## Results for crystals of four elements: band gap and mean nearest-neighbour distance

Each of the 12 crystals of four elements below was calculated with r2SCAN in VASP, and the table gives the resulting band gap and mean nearest-neighbour distance.

| crystal | band gap (eV) | mean nearest-neighbour distance (Å) |
|---|---|---|
| MnFeNiPt (P4mm) | 0.000 | 2.5479 |
| Al3In3WO12 (R3) | 3.468 | 1.9154 |
| Ta2Nb2AsP3 (Cm) | 0.000 | 2.5419 |
| InH3NF3 (Aem2) | 5.077 | 1.5287 |
| HfCo6Si3Ge3 (P-6m2) | 0.000 | 2.3693 |
| Sc2AlInN4 (Cmmm) | 1.335 | 2.1744 |
| Zn2Al3GaO8 (R-3m) | 4.320 | 1.9251 |
| Sn3TeSeS (P3m1) | 0.282 | 2.9055 |
| CsAlC2O6 (R-3) | 5.226 | 1.5238 |
| Ti3V3C2N4 (C2/m) | 0.000 | 2.0338 |
| MgAlGaO4 (R3m) | 3.680 | 1.9241 |
| LuYAl2O6 (R3) | 4.819 | 1.9950 |

The band gap and the mean nearest-neighbour distance tend to run against each other. A larger band gap usually comes with a smaller mean nearest-neighbour distance. Compare LuYAl2O6 and Al3In3WO12: the band gap is 4.819 eV for LuYAl2O6 and 3.468 eV for Al3In3WO12, while the mean nearest-neighbour distance is 1.9950 Å and 1.9154 Å. So here the larger band gap goes with the larger mean nearest-neighbour distance. The mean band gap is 4.303 eV for the 5 crystals that contain oxygen and 0.956 eV for those that do not.